Volume per atom, elastic constant C11 and density in crystals that contain platinum

I ran PET-OMAD-S calculations in UPET on 9 crystals that contain platinum to get their volume per atom, elastic constant C11 and density. The table gives the results.

\begin{tabular}{lrrr}
\hline
crystal & volume per atom (Å³) & C11 (GPa) & density (g/cm³) \\
\hline
ZnGa2Pt (P-3m1) & 17.4 & 74 & 9.55 \\
Tl2Pt4P3I3 (P3m1) & 22.8 & 87 & 10.09 \\
PdPtSnSb (P3m1) & 20.1 & 155 & 11.19 \\
Zn3Pt3Sn2 (R3m) & 18.7 & 74 & 11.30 \\
Ag2Pt (antifluorite) & 19.6 & 115 & 11.63 \\
PdPtSnBi (P-6m2) & 21.1 & 142 & 12.38 \\
Pt2BrN (P-4m2) & 16.2 & 168 & 12.38 \\
Lu2Pt2BiSb (R3m) & 23.2 & 165 & 12.79 \\
ZnPt3 (Cu3Au type) & 14.5 & 276 & 18.60 \\
\hline
\end{tabular}

On the whole, the density is higher where the elastic constant C11 is higher. PdPtSnSb does not fit this: its elastic constant C11 is higher than that of Ag2Pt (155 GPa against 115 GPa), yet its density is lower (11.19 g/cm³ against 11.63 g/cm³).